**Crystals that contain nitrogen: mean nearest-neighbour distance and density**

We calculated the mean nearest-neighbour distance and density of 11 crystals that contain nitrogen. The method was PBE, and the program was the unnamed code.

| crystal | structure | mean nearest-neighbour distance (Å) | density (g/cm³) |
|---|---|---|---|
| Si3GeN4O2 | P1 | 1.69 | 3.198 |
| Hf3Ge3N8 | R3 | 1.91 | 7.505 |
| MgSnN2 | R3m | 2.07 | 4.902 |
| YGa3N4 | Cmmm | 2.15 | 6.616 |
| HfTiN2 | Pmmn | 2.17 | 9.794 |
| TiTa2Nb2N5 | R3m | 2.18 | 10.461 |
| ScGaInN3 | Imm2 | 2.18 | 6.535 |
| Hf2MoN3 | I4/mmm | 2.18 | 12.091 |
| ZrTa2Nb2N5 | R3m | 2.21 | 10.669 |
| Zr4HfTiN6 | Cm | 2.25 | 8.000 |
| Zr2Hf2CN3 | Cmmm | 2.29 | 10.124 |

There is a tendency for density and mean nearest-neighbour distance to move in the same direction. Crystals with a higher density mostly show a larger mean nearest-neighbour distance. An example against the trend is TiTa2Nb2N5. Its density of 10.461 g/cm³ exceeds the 8.000 g/cm³ of Zr4HfTiN6. Its mean nearest-neighbour distance of 2.18 Å is nonetheless smaller than that of Zr4HfTiN6, which is 2.25 Å. Of all crystals listed, Hf2MoN3 has the highest density (12.091 g/cm³). Si3GeN4O2 has the lowest density (3.198 g/cm³).

Calculations of this kind do not show whether all of these crystals can be made. Some of them exist only on paper.